For this comparison I took 8 point defects in crystals that contain arsenic and calculated their distance to the site's neighbours and change in volume per atom with PET-OMAD-S, using UPET.

| crystal | crystal structure | defect | mean distance to neighbours (Å) | change in volume (%) |
|---|---|---|---|---|
| Ga3Sb2As | P3m1 | 25% Ge | 2.494 | -3.5 |
| Al3SbAs2 | P3m1 | P-doped, cell of 24 atoms | 2.389 | -3.1 |
| Al2SbAs | R3m | 25% Si | 2.436 | -2.9 |
| Ta2AsP | Imm2 | 11.1% Si, −1% biaxial strain in the (001) plane | 2.556 | 0.2 |
| GaAs | zinc blende | 6.25% Ge | 2.461 | 0.2 |
| GaIn2SbAs2 | P3m1 | Hg-doped, cell of 24 atoms | 2.650 | 0.9 |
| BaZnAsF | P4/nmm | 12.5% Te | 2.816 | 2.2 |
| Ga5Sb4As | R3m | 25% Te | 2.749 | 2.7 |

The distances to the site's neighbours range from 2.389 Å for P-doped Al3SbAs2 up to 2.816 Å for BaZnAsF with 12.5% Te. Crystals with a larger distance to the site's neighbours mostly turn out to have a larger change in volume per atom as well. Ga3Sb2As with 25% Ge and Al2SbAs with 25% Si break the pattern. With 2.494 Å, Ga3Sb2As with 25% Ge has the larger distance to the site's neighbours (against 2.436 Å for Al2SbAs with 25% Si), while its change in volume per atom of -3.5 % is smaller than the -2.9 % of Al2SbAs with 25% Si.